**Calculated density of states near the Fermi level and Fermi velocity of crystals that contain copper**

Ran 11 crystals that contain copper in VASP with AM05. The table lists the resulting density of states near the Fermi level and Fermi velocity. Crystal structures: relaxed with PBE first. The values here were calculated on those.

```
crystal   structure  DOS within 0.2 eV of the Fermi level (states/eV per atom)  mean Fermi velocity (×10⁵ m/s)
AlCu           C2/m                                                       0.30                           9.622
CuSbS2          R3m                                                       0.55                           4.355
TiCdNiCu       P4mm                                                       0.49                           4.082
TiCu         P4/nmm                                                       0.63                           3.780
CuSbSe2         R3m                                                       0.45                           3.651
CuSbTe2         R3m                                                       0.35                           3.604
TiGaNiCu       P4mm                                                       0.56                           3.352
MgTiCu2      P4/mmm                                                       0.76                           3.308
CuO        P4_2/mmc                                                       0.56                           2.939
TiZnNiCu       P4mm                                                       0.78                           2.924
NiCuRu         Fmm2                                                       1.46                           2.539
```

Trend: higher Fermi velocity, lower density of states near the Fermi level. It holds for most rows, not all. CuSbS2 and CuSbTe2 go against this. Fermi velocity: 4.355 ×10⁵ m/s for CuSbS2, 3.604 ×10⁵ m/s for CuSbTe2. Density of states near the Fermi level: 0.55 states/eV per atom for CuSbS2, 0.35 states/eV per atom for CuSbTe2. So CuSbS2 has the higher Fermi velocity but the higher density of states near the Fermi level. Largest value of Fermi velocity is for AlCu (9.622 ×10⁵ m/s). Smallest is for NiCuRu (2.539 ×10⁵ m/s). One element changes down a group: CuSbS2 4.355 ×10⁵ m/s, CuSbSe2 3.651 ×10⁵ m/s, CuSbTe2 3.604 ×10⁵ m/s. Fermi velocity falls at each step.